**Densities of states near the Fermi level for crystals that contain aluminium**

The table holds calculated densities of states near the Fermi level. It covers 8 crystals that contain aluminium. The method is MGGAC, and the program is VASP. The crystal structures were relaxed with r2SCAN before these calculations. The mean atomic mass is derived from the formula, not from the calculations.

```
crystal               DOS within 0.2 eV of the Fermi level (states/eV per atom)  mean atomic mass (u)
Al2Co (antifluorite)                                                       0.63                 37.63
AlGaNi2 (Heusler)                                                          0.40                 53.52
AlGaRu2 (Heusler)                                                          0.79                 74.71
AlP (NiAs type)                                                            0.07                 28.98
AlMoO4 (Cmmm)                                                              0.17                 31.15
Al3Cu2 (P-3m1)                                                             0.20                 41.61
Al2GaSbN2 (Cm)                                                             0.13                 45.58
AlGaCo2 (Heusler)                                                          0.44                 53.64
```

Crystals with a higher density of states near the Fermi level mostly have a higher mean atomic mass as well. Al2Co and AlGaNi2 run against this tendency. The density of states near the Fermi level of Al2Co is higher, at 0.63 states/eV per atom against 0.40 states/eV per atom. Yet its mean atomic mass is lower, at 37.63 u against 53.52 u.